This table contains 8 point defects in crystals that contain tin together with their outward shift of the neighbours and maximum shift of a host atom, each calculated with MACE-MPA-0 as implemented in MACE 0.3.16.

```
crystal    crystal structure                                                     defect  mean outward shift of neighbours (Å)  max. shift of a host atom (Å)
SiGeSn2O8               Cmmm  O vacancy (next to 1 Ge, 1 Si and 1 Sn), cell of 23 atoms                                 -0.19                           0.86
Si2SnO6                   C2                               Sn vacancy, cell of 35 atoms                                 -0.13                           0.19
SiGe2SnO8               Pmmm          Sn-on-Ge antisite (site 2 of 2), cell of 36 atoms                                  0.10                           0.14
SnSiO4                  Cmmm                        Si-on-Sn antisite, cell of 24 atoms                                 -0.17                           0.25
Hf2SiSnO8               Immm                        Sn-on-Hf antisite, cell of 36 atoms                                  0.01                           0.03
Si7Sn                   Pmm2                               Sn vacancy, cell of 31 atoms                                 -0.39                           0.60
Sn2TeSe                 R-3m                               Te vacancy, cell of 27 atoms                                 -0.10                           0.39
BaSnO3      cubic perovskite                               Ba vacancy, cell of 34 atoms                                  0.14                           0.15
```

With 0.14 Å, the outward shift of the neighbours of the Ba vacancy in BaSnO3 is the largest in the set. With -0.39 Å, that of the Sn vacancy in Si7Sn is the smallest. A larger maximum shift of a host atom is mostly accompanied by a smaller outward shift of the neighbours in this table. One deviation concerns the Ba vacancy in BaSnO3 and the Sn-on-Hf antisite in Hf2SiSnO8: with 0.15 Å against 0.03 Å, the Ba vacancy in BaSnO3 has the larger maximum shift of a host atom, yet its outward shift of the neighbours, 0.14 Å, is larger than the 0.01 Å of the Sn-on-Hf antisite in Hf2SiSnO8.